12 point defects in crystals that contain oxygen, maximum gap near the Fermi level and maximum atomic spin moment. All values calculated with HSE06 in VASP. The calculations use structures relaxed earlier with PBEsol.

| crystal | crystal structure | defect | max. gap near the Fermi level (eV) | max. spin moment of an atom (μB) |
|---|---|---|---|---|
| LuScTa2O8 | P2 | W-doped, cell of 24 atoms | 3.24 | 0.756 |
| BeO | P4_2/mnm | Be vacancy, cell of 31 atoms | 7.52 | 0.440 |
| LiNbO3 | R3c | Ti-doped, cell of 40 atoms | 4.22 | 0.237 |
| LiTaO3 | R3c | Rh-doped, cell of 40 atoms | 2.52 | 1.673 |
| CoAgO2 | R-3m | Co-on-Ag antisite, cell of 28 atoms | 1.87 | 2.088 |
| ZnO | I4/mmm | 25% Fe, −0.8% biaxial strain in the (001) plane | 0.63 | 3.683 |
| SiO2 | C2 | 25% Sb | 3.15 | 0.379 |
| ZrTi2Pb3O9 | Pmm2 | Ti vacancy, cell of 29 atoms | 1.36 | 0.696 |
| CaFeP2O7 | P-1 | O interstitial, cell of 45 atoms | 1.39 | 4.073 |
| NaSbO3 | R-3 | Na vacancy, cell of 39 atoms | 4.05 | 0.152 |
| ScTaO4 | Pc | Ta vacancy, cell of 23 atoms | 2.33 | 0.824 |
| Hf3TiO8 | I-42m | H interstitial, cell of 25 atoms | 3.61 | 0.850 |

The maximum atomic spin moment of the O interstitial in CaFeP2O7, 4.073 μB, is the largest in the table. That of the Na vacancy in NaSbO3, 0.152 μB, is the smallest. Crystals with a larger maximum atomic spin moment mostly have a smaller maximum gap near the Fermi level. Compare Rh-doped LiTaO3 and the Ti vacancy in ZrTi2Pb3O9: maximum atomic spin moment 1.673 μB against 0.696 μB, maximum gap near the Fermi level 2.52 eV against 1.36 eV. Here the larger maximum atomic spin moment comes with a maximum gap near the Fermi level that is larger. The same departure occurs for the Be vacancy in BeO relative to the Na vacancy in NaSbO3: with maximum atomic spin moment at 0.440 μB against 0.152 μB, the maximum gap near the Fermi level of the Be vacancy in BeO is larger, at 7.52 eV against 4.05 eV.